## Project table of crystals that contain molybdenum with mean nearest-neighbour distance, density and minimum direct gap

Below are calculated mean nearest-neighbour distance, density and minimum direct gap for 10 crystals that contain molybdenum. The method throughout is LDA, and the code is SIESTA.

| crystal | structure | mean nearest-neighbour distance (Å) | density (g/cm³) | minimum direct gap (eV) |
|---|---|---|---|---|
| MoSn2 | P6_222 | 2.8724 | 9.7 | 0.3 |
| MoTe4Br | P-1 | 2.7741 | 6.6 | 0.6 |
| WMo3Se8 | Pmm2 | 2.5238 | 7.8 | 1.1 |
| MoTeSe | P-3m1 | 2.5974 | 7.7 | 1.3 |
| W3MoSe2S6 | Imm2 | 2.4119 | 7.8 | 1.3 |
| W2Mo2Se5S3 | P3m1 | 2.4627 | 7.8 | 1.3 |
| WMo3Se8 | P-6m2 | 2.5289 | 7.8 | 1.4 |
| Mo2SeS3 | Cm | 2.4100 | 5.8 | 1.5 |
| W2MoS6 | P3m1 | 2.3931 | 7.2 | 1.7 |
| Sr2ZnMoO6 | Fm-3m | 2.0861 | 6.0 | 2.3 |

Where the mean nearest-neighbour distance is larger, the minimum direct gap is usually smaller. Take MoTeSe (mean nearest-neighbour distance 2.5974 Å, minimum direct gap 1.3 eV) and WMo3Se8 (Pmm2) (mean nearest-neighbour distance 2.5238 Å, minimum direct gap 1.1 eV). The first has the larger mean nearest-neighbour distance, but its minimum direct gap is larger, which goes against the trend. No crystal in the table has a minimum direct gap above that of Sr2ZnMoO6 (2.3 eV) or below that of MoSn2 (0.3 eV).

LDA usually gives volumes slightly smaller than measured, and so densities slightly too high.